This table holds calculated values of minimum direct gaps for 8 crystals of space group P4mm. The calculations used WC and were run in Quantum ESPRESSO 7.5. Structures used here come from earlier relaxations with r2SCAN. Mean atomic masses are taken from the formulas and do not depend on the calculations.

```
crystal    minimum direct gap (eV)  mean atomic mass (u)
HfSnPb2O6                      2.5                    81
CaHfPb2O6                      1.7                    73
ZrSnPb2O6                      2.5                    72
PbTiO3                         2.6                    61
CaTiPb2O6                      1.7                    60
Y2ScInN4                       0.4                    49
ScGa2InN4                      1.0                    44
ScAl2InN4                      0.7                    34
```

The table shows a tendency for the minimum direct gap to rise along with the mean atomic mass. CaHfPb2O6 and PbTiO3 go against this tendency. CaHfPb2O6 has the higher mean atomic mass (73 u against 61 u), yet its minimum direct gap, 1.7 eV, is smaller than that of PbTiO3, 2.6 eV. The minimum direct gap spans from 0.4 eV for Y2ScInN4 to 2.6 eV for PbTiO3.